**Outward shift of the neighbours, maximum shift of a host atom and defect formation energy of point defects in crystals that contain zirconium**

The table lists the outward shift of the neighbours, maximum shift of a host atom and defect formation energy of 9 point defects in crystals that contain zirconium, which we calculate with PET-OMat-S in UPET.

```
crystal,crystal structure,defect,mean outward shift of neighbours (Å),max. shift of a host atom (Å),defect formation energy (eV)
ZrHf3C2N2,Pm,"N vacancy (next to 5 Hf and 1 Zr), cell of 31 atoms",0.06,0.1,3.4
ZrMo2,I4_1/amd,"Mo vacancy, −0.8% biaxial strain in the (001) plane, cell of 23 atoms",-0.06,0.1,2.8
ZrHfAl4C5,R3m,"C vacancy (site 1 of 5), cell of 32 atoms",0.14,0.2,0.9
ZrHf3N4,P4/mmm,"N vacancy (next to 2 Hf and 4 Zr), cell of 31 atoms",0.04,0.1,3.2
ZrHfN2,P4/mmm,"Hf vacancy, cell of 31 atoms",0.08,0.1,2.4
ZrSi2Ge2SnN8,Pm,"Zr-on-Si antisite (site 2 of 2), cell of 28 atoms",0.23,0.4,0.1
Zr4CuHg,P4/mmm,"Cu vacancy, cell of 23 atoms",-0.03,0.1,1.2
ZrCu4Ag,F-43m,"Zr-on-Cu antisite, cell of 24 atoms",0.07,0.1,1.6
BaZrS3,Pnma,"S vacancy (next to 1 Zr), cell of 39 atoms",0.40,0.4,2.9
```

In most cases, the crystal with the larger maximum shift of a host atom also has the larger outward shift of the neighbours. Of all crystals listed, the S vacancy in BaZrS3 shows the largest outward shift of the neighbours, at 0.40 Å, while the Mo vacancy in ZrMo2 shows the smallest, at -0.06 Å.

The defect energies describe neutral defects, with atoms exchanged with the pure elements.